# Basal-plane lattice thermal conductivity at 300 K and density of crystals of space group P3m1 that contain phosphorus: calculated values

The table lists the calculated basal-plane lattice thermal conductivity at 300 K and density of 13 crystals of space group P3m1 that contain phosphorus. All values were obtained with r2SCAN in the unnamed plane-wave code.

```
crystal     basal-plane lattice thermal conductivity at 300 K (W/(m K))  density (g/cm³)
In6SbAs4P                                                            15              5.4
In6SbAs3P2                                                           15              5.3
Ga6SbAs4P                                                            28              5.2
GaInSbP                                                               9              5.1
Ga3SbAsP                                                             24              5.1
AlGaIn4P6                                                            36              4.3
Ga5InP6                                                              59              4.3
AlGaSbP                                                              37              4.2
AlGa3P4                                                              71              3.7
Al6SbAs4P                                                            48              3.6
Al6As5P                                                              67              3.5
Al3Ga2InP6                                                           45              3.4
Al6Sb2AsP3                                                           39              3.3
```

Across the table, the basal-plane lattice thermal conductivity at 300 K mostly decreases as the density increases. Compared with Al6Sb2AsP3, AlGa3P4 has a higher density (3.7 g/cm³ against 3.3 g/cm³) but a basal-plane lattice thermal conductivity at 300 K that is higher (71 W/(m K) against 39 W/(m K)). This pair runs against the tendency. The basal-plane lattice thermal conductivity at 300 K ranges from 9 W/(m K) for GaInSbP to 71 W/(m K) for AlGa3P4.

Whether each of these crystals can be made is not settled by such calculations, and some of them exist only on paper.